### Electron affinity, ionisation energy and minimum direct gap of films with (11-20) faces that contain phosphorus

For 10 films with (11-20) faces that contain phosphorus, electron affinity, ionisation energy and minimum direct gap were calculated with r2SCAN using the unnamed plane-wave code. The results are tabulated below. All structures had been relaxed with PBEsol before these calculations.

<table>
<tr><th>crystal</th><th>crystal structure</th><th>film</th><th>electron affinity (eV)</th><th>ionisation energy (eV)</th><th>minimum direct gap (eV)</th></tr>
<tr><td>AlInSbP(11-20)</td><td>R3m</td><td>6.3 Å</td><td>4.868</td><td>5.2</td><td>0.3</td></tr>
<tr><td>Ga3SbAsP(11-20)</td><td>P3m1</td><td>6.1 Å</td><td>4.788</td><td>5.2</td><td>0.6</td></tr>
<tr><td>AlB2AsP2(11-20)</td><td>P3m1</td><td>6.7 Å</td><td>4.676</td><td>5.2</td><td>0.8</td></tr>
<tr><td>AlIn4Sb2P3(11-20)</td><td>R3m</td><td>6.4 Å</td><td>4.592</td><td>5.2</td><td>0.7</td></tr>
<tr><td>In4As2PN(11-20)</td><td>R3m</td><td>8.1 Å</td><td>4.411</td><td>5.3</td><td>0.9</td></tr>
<tr><td>Al4SbP3(11-20)</td><td>R3m</td><td>8.0 Å</td><td>4.297</td><td>5.4</td><td>1.4</td></tr>
<tr><td>Ga4SbAsP2(11-20)</td><td>R3m</td><td>10.0 Å</td><td>4.210</td><td>5.1</td><td>1.1</td></tr>
<tr><td>AlGa4P2N3(11-20)</td><td>R3m</td><td>5.1 Å</td><td>4.162</td><td>5.4</td><td>1.2</td></tr>
<tr><td>Al2GaInP4(11-20)</td><td>R3m</td><td>7.9 Å</td><td>4.150</td><td>5.8</td><td>1.9</td></tr>
<tr><td>CaCdGeP2(11-20)</td><td>P6_3mc</td><td>4.0 Å</td><td>3.860</td><td>4.5</td><td>0.8</td></tr>
</table>

Crystals with a larger minimum direct gap mostly have a smaller electron affinity. Against this tendency, Al4SbP3(11-20) has a larger minimum direct gap than CaCdGeP2(11-20) (1.4 eV against 0.8 eV) and still a larger electron affinity (4.297 eV against 3.860 eV). The minimum direct gap is largest for Al2GaInP4(11-20), at 1.9 eV, and smallest for AlInSbP(11-20), at 0.3 eV.